## Computed density and mean nearest-neighbour distance for crystals that contain nitrogen

The table lists the density and mean nearest-neighbour distance of 13 crystals that contain nitrogen, calculated with r2SCAN in GPAW.

```
crystal           density (g/cm³)  mean nearest-neighbour distance (Å)
In2AsN (P-4m2)                6.2                               2.3309
RbTaN2 (R-3m)                 8.4                               2.3201
TiTaNb2N4 (P3m1)              9.3                               2.2003
Ga5As3N2 (C2)                 5.7                               2.1322
AlGaPN (R3m)                  3.8                               2.0801
Ta2Nb3VN6 (P3)                9.7                               2.0638
Al5InN6 (P4/mmm)              5.0                               1.9919
Li2SiN2 (I4/mmm)              1.7                               1.7906
KN2 (I4/mmm)                  2.1                               1.6756
B3PN2 (P3m1)                  3.3                               1.6227
B13N2 (R-3m)                  2.6                               1.5969
SnCN2 (R-3m)                  4.1                               1.5653
NaN3 (C2/m)                   1.9                               1.4909
```

The density was highest for Ta2Nb3VN6, with 9.7 g/cm³, and lowest for Li2SiN2, with 1.7 g/cm³. Where the mean nearest-neighbour distance was larger, the density was usually higher too. Li2SiN2 (mean nearest-neighbour distance 1.7906 Å, density 1.7 g/cm³) and SnCN2 (mean nearest-neighbour distance 1.5653 Å, density 4.1 g/cm³) did not fit: the crystal with the larger mean nearest-neighbour distance had the lower density. AlGaPN and Ta2Nb3VN6 had nearly the same mean nearest-neighbour distance (2.0801 Å and 2.0638 Å) but clearly different densities (3.8 g/cm³ and 9.7 g/cm³).